For 13 crystals of four elements, the table gives band gaps. The values come from r2SCAN calculations run in VASP. The crystal structures were relaxed beforehand with PBEsol. Mean atomic masses come straight from the formulas, not from the calculations.

```
crystal      structure  band gap (eV)  mean atomic mass (u)
Cs2Mg2I3Cl3         Pm            4.6                  80.1
HfSi4GeN8           Pm            3.3                  34.0
Mg6Te3Se2S          Pm            2.5                  59.9
NiSiBi2O6           R3            2.5                  60.1
LiTa2AgO6           R3            2.5                  57.3
Sr2MgB2S6         C2/m            2.0                  37.6
Mg2CdGe3O6          Cm            1.8                  39.6
GaInCu2O4         P2/m            0.9                  47.0
Cd3HgTe2Se2       P3m1            0.3                 118.9
Ba2VGeS6         P-3m1            0.1                  59.1
La3Al2FeO9      P4/mmm            0.0                  44.7
NaTiIN             R3m            0.0                  52.9
LaYPt4Si4         P4mm            0.0                 112.0
```

The mean atomic mass and the band gap of these crystals vary independently, as far as the table shows.